The table below gives the densities of states near the Fermi level of 9 crystals of three elements, calculated with PBE in GPAW. The structures used here had already been relaxed with another method, PBEsol. Do not confuse the mean atomic mass with the calculated values. It is taken from the formula.

| crystal | DOS within 0.2 eV of the Fermi level (states/eV per atom) | mean atomic mass (u) |
|---|---|---|
| Mn2FePt3 (Pmmm) | 0.912 | 125 |
| Mn3Ir3Sn2 (P4mm) | 0.866 | 122 |
| ScAuP (P-62m) | 0.863 | 91 |
| Fe2Co3Pt3 (P-4m2) | 0.818 | 109 |
| YNi2Si2 (I4/mmm) | 0.607 | 52 |
| MnNiAs (Pmm2) | 0.519 | 63 |
| ZrW4C5 (P-6m2) | 0.346 | 89 |
| Ge5Sn2C (P3m1) | 0.279 | 77 |
| MgHfB4 (Pmmm) | 0.222 | 41 |

If we sort the table by density of states near the Fermi level, Mn2FePt3 comes out on top with 0.912 states/eV per atom and MgHfB4 at the bottom with 0.222 states/eV per atom. In most cases, going to a crystal with a higher density of states near the Fermi level also brings a higher mean atomic mass. YNi2Si2 and ZrW4C5 run against this: YNi2Si2 has the higher density of states near the Fermi level (0.607 states/eV per atom against 0.346 states/eV per atom), yet its mean atomic mass is lower (52 u against 89 u). The 3 crystals that contain manganese have a mean density of states near the Fermi level of 0.766 states/eV per atom. For the others the mean is 0.522 states/eV per atom.